The values in this table come from PBE calculations in GPAW and cover the density and volume per atom of 11 crystals of space group Pmmm. We take the mean atomic mass from the formula, not from the calculations.

```
crystal,density (g/cm³),mean atomic mass (u),volume per atom (Å³)
CuPt3,18.106,162.2,14.88
TiTa5C6,12.801,85.4,11.08
NbVW2Si4Ge4,8.637,76.2,14.65
Al7Co4Ir,5.684,51.4,15.02
AlCuPbAs2,5.583,89.5,26.62
ScNbB4,5.300,30.2,9.46
AlCuGeAs2,5.100,62.6,20.38
AlCuSnAs2,5.045,71.8,23.64
Ti2NbVSi4,5.007,44.0,14.59
Mg3HgF8,4.496,35.5,13.10
Al3In,4.188,48.9,19.40
```

The density ranges from 4.188 g/cm³ for Al3In to 18.106 g/cm³ for CuPt3. The table shows a tendency for the mean atomic mass to increase along with the density. Counter to this tendency, the mean atomic mass of ScNbB4 (30.2 u) is lower than that of Al3In (48.9 u), even though the density of ScNbB4 is higher (5.300 g/cm³ vs 4.188 g/cm³). The lower density of Al3In comes from the space its atoms occupy. Each takes 19.40 Å³, compared with 9.46 Å³ in ScNbB4, which outweighs the higher mean atomic mass of Al3In. Averaged over the 5 crystals that contain aluminium, the density is 5.120 g/cm³, compared with 9.058 g/cm³ for the rest.